### Band gaps of crystals that contain silicon

For 13 crystals that contain silicon I ran HSEsol calculations in VASP to get the band gaps. The values are in the table. I used structures relaxed beforehand with PBE. I took the mean atomic mass from the formula, not from the calculations.

\begin{tabular}{lrr}
\hline
crystal & band gap (eV) & mean atomic mass (u) \\
\hline
Li4SiGeTe6 (Cm) & 1.37 & 74.51 \\
Si3Ge4Sn (P-43m) & 0.69 & 61.69 \\
SiGe3 (R3m) & 0.81 & 61.49 \\
Hf2SiGeO8 (Immm) & 3.06 & 48.81 \\
HfSi2PbO8 (Cmm2) & 2.30 & 47.49 \\
TiNiSi (half-Heusler) & 1.01 & 44.88 \\
Hf2Si4SnPbO16 (Imm2) & 2.90 & 43.80 \\
SnSiO4 (Cmmm) & 3.53 & 35.13 \\
SnSiO4 (P2) & 4.34 & 35.13 \\
Mg4SiGe (P4/mmm) & 0.39 & 32.99 \\
Ca6SiCO2 (Fm-3m) & 0.59 & 31.26 \\
ZrSi2O6 (C222) & 6.62 & 27.04 \\
TiSiC2 (P3m1) & 1.25 & 24.99 \\
\hline
\end{tabular}

The band gap runs from 0.39 eV for Mg4SiGe up to 6.62 eV for ZrSi2O6. I checked whether the mean atomic mass tracks the band gap, and in this set it does not in any clear way. The 7 crystals that contain oxygen have a mean band gap of 3.33 eV, the others one of 0.92 eV.